### Values of electron affinity, ionisation energy and minimum direct gap in films with (010) faces

This entry gives the calculated electron affinity, ionisation energy and minimum direct gap for 9 films with (010) faces, obtained with HSE06@PBE in GPAW. The crystal structures come from an earlier relaxation with a different method, PBEsol.

| crystal | crystal structure | film | electron affinity (eV) | ionisation energy (eV) | minimum direct gap (eV) |
|---|---|---|---|---|---|
| NbGaO4(010) | Cmmm | 10.0 Å | 4.777 | 8.428 | 3.7 |
| Y2HfGeO7(010) | Cm | 13.9 Å | 1.627 | 6.942 | 5.4 |
| BiSI(010) | Pnma | 4.2 Å | 3.877 | 6.905 | 3.0 |
| SrSnS3(010) | Pnma | 5.8 Å | 4.235 | 6.842 | 2.6 |
| CaC2(010) | C2/c | 8.2 Å | 2.798 | 6.196 | 3.4 |
| Mg2CdO3(010) | Immm | 8.9 Å | 2.847 | 6.155 | 3.4 |
| ZnBe2CdTe3Se(010) | Cm | 6.2 Å | 3.632 | 5.971 | 2.5 |
| Ge2TeS(010) | Cm | 6.0 Å | 3.981 | 4.988 | 1.1 |
| NaInI2(010) | – | 12 Å, Na at the surface | 2.519 | 4.369 | 1.9 |

In most pairs of crystals, the one with the higher ionisation energy also has the larger minimum direct gap. Compared with Mg2CdO3(010), SrSnS3(010) has a higher ionisation energy (6.842 eV against 6.155 eV) and still a minimum direct gap that is smaller (2.6 eV against 3.4 eV). The mean ionisation energy is 7.175 eV for the 3 crystals that contain oxygen and 5.878 eV for all other entries.